Values of formation energy, electronic permittivity and static permittivity for 15 crystals of space group P-42m follow. They were calculated with PBEsol in VASP 6.6.1.

```
crystal    formation energy (eV/atom)  electronic relative permittivity  static relative permittivity
Al2CdTe4                       −0.388                             8.475                          11.0
ScGaIn2N4                      −0.553                             7.105                          12.5
CaAl2Te4                       −0.618                             6.250                           8.9
ZnIn2S4                        −0.638                             6.425                          10.2
ScGaB2N4                       −0.765                             7.024                          14.1
AlGa2BN4                       −0.835                             5.501                          10.3
Al2GaInN4                      −0.862                             5.712                          10.1
Li2HgI4                        −0.986                             4.534                           7.3
Mg4Te2SeS                      −1.035                             5.138                           7.7
ScAlGa2N4                      −1.046                             6.005                          10.9
ScAl2InN4                      −1.117                             6.010                          10.6
ScAl2BN4                       −1.168                             6.134                          13.1
ZrHf2TiO8                      −3.498                             5.649                          31.2
Zr3HfO8                        −3.568                             5.482                          54.1
ZrHf3O8                        −3.617                             5.251                          60.8
```

A higher electronic permittivity tends to go with a higher formation energy, with some exceptions. The trend does not hold for ScAl2BN4 and AlGa2BN4. ScAl2BN4 has the higher electronic permittivity, 6.134 against 5.501, but its formation energy is lower, −1.168 eV/atom against −0.835 eV/atom. Likewise, ZrHf2TiO8 has a higher electronic permittivity than Li2HgI4 (5.649 against 4.534), and its formation energy (−3.498 eV/atom) is nonetheless lower than that of Li2HgI4 (−0.986 eV/atom). Mean formation energy: −3.561 eV/atom for the 3 crystals that contain zirconium, −0.834 eV/atom for the rest. Of all entries, Al2CdTe4 has the highest formation energy and ZrHf3O8 the lowest formation energy, at −0.388 eV/atom and −3.617 eV/atom.